# Values of volumes per atom for crystals that contain oxygen

The table lists the volumes per atom of 10 crystals that contain oxygen, calculated with MACE-MPA-0 in MACE. Unlike the other columns, the mean atomic mass is fixed by the formula alone.

| crystal | structure | volume per atom (Å³) | mean atomic mass (u) |
|---|---|---|---|
| Ca2TiSnO6 | I4/m | 12.24 | 34 |
| Ba2ZnSO6 | Fm-3m | 12.52 | 47 |
| Sr2TiIrO6 | I4/m | 12.52 | 51 |
| Sc3BiO6 | R32 | 13.10 | 44 |
| PbTiO3 | Amm2 | 13.11 | 61 |
| ZrHf2SiO8 | Cm | 13.53 | 50 |
| BaSrHfTiO6 | Pmmm | 13.59 | 55 |
| BaSrZrSnO6 | F-43m | 14.64 | 53 |
| SiO2 | P1 | 17.54 | 20 |
| TiTaNbVO8 | Pmm2 | 18.89 | 42 |

The mean atomic mass does not follow the volume per atom in any clear way here.